We used SIESTA with PBEsol to calculate the density of states near the Fermi level and formation energy of 11 crystals of space group P-6m2 that contain oxygen, and the table summarizes what came out. The column of mean atomic masses is derived from the formulas, not from the calculations.

```
crystal    mean atomic mass (u)  DOS within 0.2 eV of the Fermi level (states/eV per atom)  formation energy (eV/atom)
ZnAl2SnO6                    33                                                      0.084                      -1.845
Li6CO                         9                                                      0.124                      -0.377
Nb2CO                        53                                                      0.128                      -1.307
MnIn2FeO6                    44                                                      0.149                      -1.672
Li2TaAgO4                    46                                                      0.188                      -1.700
Li2VAgO4                     30                                                      0.218                      -1.601
Li2AgSbO4                    38                                                      0.226                      -1.058
Na4SrCO                      30                                                      0.298                       0.068
Na6SiO                       23                                                      0.312                      -0.231
Na6CO                        21                                                      0.320                       0.122
TaVCO                        65                                                      0.658                      -0.927
```

TaVCO stands out with the highest density of states near the Fermi level, 0.658 states/eV per atom, whereas the lowest value, 0.084 states/eV per atom, is found for ZnAl2SnO6. As a rule, though not in every case, the crystals with a higher formation energy are also those with a higher density of states near the Fermi level. Li6CO and Li2VAgO4 go against this tendency: with a formation energy of -0.377 eV/atom, Li6CO exceeds Li2VAgO4 (-1.601 eV/atom) in this respect, yet its density of states near the Fermi level, 0.124 states/eV per atom, is lower than that of Li2VAgO4, 0.218 states/eV per atom.